The table below lists the basal-plane product of resistivity and mean free path and phonon-limited resistivity at 300 K of 9 crystals of space group P-6m2 that contain ruthenium, calculated at the PBEsol level with the unnamed plane-wave code.

| crystal | basal-plane product of resistivity and mean free path (×10⁻¹⁶ Ω m²) | resistivity from phonons at 300 K (μΩ cm) |
|---|---|---|
| IrRu5 | 5.1 | 7.1 |
| IrRu3 | 5.0 | 7.4 |
| RhRu5 | 4.8 | 8.0 |
| PtRu5 | 4.8 | 10.0 |
| AlRu5 | 5.7 | 12.2 |
| Ru3Mo | 5.2 | 16.0 |
| NbRuGe | 14.7 | 24.8 |
| TaRuGe | 13.8 | 25.2 |
| VRuGe | 11.5 | 42.7 |

VRuGe shows the highest phonon-limited resistivity at 300 K in the table, at 42.7 μΩ cm, whilst IrRu5 shows the lowest, at 7.1 μΩ cm. There is a general tendency for the phonon-limited resistivity at 300 K to be higher where the basal-plane product of resistivity and mean free path is larger. Compare IrRu5 with PtRu5: basal-plane product of resistivity and mean free path 5.1 ×10⁻¹⁶ Ω m² against 4.8 ×10⁻¹⁶ Ω m², phonon-limited resistivity at 300 K 7.1 μΩ cm against 10.0 μΩ cm. Here the larger basal-plane product of resistivity and mean free path comes with a lower phonon-limited resistivity at 300 K, contrary to the tendency. NbRuGe and VRuGe should be flagged as well. In spite of the larger basal-plane product of resistivity and mean free path of NbRuGe (14.7 ×10⁻¹⁶ Ω m², compared with 11.5 ×10⁻¹⁶ Ω m² for VRuGe), the phonon-limited resistivity at 300 K of NbRuGe is lower, at 24.8 μΩ cm against 42.7 μΩ cm. The phonon-limited resistivity at 300 K shows no consistent trend down the group: VRuGe 42.7 μΩ cm, NbRuGe 24.8 μΩ cm, TaRuGe 25.2 μΩ cm.